This table holds the heat capacity at 300 K, entropy at 298 K, maximum zone-centre phonon frequency without LO shift and Poisson's ratio for 15 crystals of space group I4/mmm. None of it is measured: the numbers were computed with PET-OMAD-S, using UPET.

```
crystal   isobaric heat capacity at 300 K (J/(K·mol of atoms))  entropy at 298 K (J/(K·mol of atoms))  max. phonon at Γ, no LO shift (cm⁻¹)  Poisson's ratio
Al3Ru2                                                   22.14                                   23.3                                 390.9            0.271
LiNi2P2                                                  22.33                                   24.9                                 481.7            0.351
NiCuSn                                                   24.35                                   35.3                                 235.2            0.338
Hf2Cu                                                    24.72                                   43.0                                 155.2            0.321
CaRu2Ge2                                                 23.59                                   31.2                                 283.1            0.296
TlPd3                                                    24.84                                   40.3                                 188.9            0.367
BaZn2Si2                                                 24.28                                   34.3                                 386.9            0.223
Al4Cu                                                    23.38                                   28.9                                 289.7            0.316
BaFe2P2                                                  22.19                                   26.5                                 419.3            0.220
Au2Sn                                                    26.18                                   52.7                                 129.1            0.427
VAl3                                                     22.01                                   21.2                                 380.0            0.188
ZrPd2Si2                                                 22.79                                   29.2                                 548.3            0.341
Sc2InN3                                                  20.13                                   18.7                                 572.2            0.236
Zr2TiN3                                                  19.68                                   18.6                                 615.8            0.257
ScCo2Si2                                                 21.39                                   21.8                                 492.8            0.256
```

The Poisson's ratio ranges from 0.188 for VAl3 up to 0.427 for Au2Sn. If you sort by Poisson's ratio, you will see the heat capacity at 300 K climb along with it for most of the crystals, though not for every one. An exception to watch for is Al3Ru2. Its Poisson's ratio of 0.271 is above the 0.223 of BaZn2Si2, and still its heat capacity at 300 K (22.14 J/(K·mol of atoms)) is lower than that of BaZn2Si2 (24.28 J/(K·mol of atoms)). Another case is Zr2TiN3 against BaFe2P2. With 0.257, Zr2TiN3 has a higher Poisson's ratio than BaFe2P2 with 0.220, and still the heat capacity at 300 K of Zr2TiN3, 19.68 J/(K·mol of atoms), is lower than that of BaFe2P2, 22.19 J/(K·mol of atoms).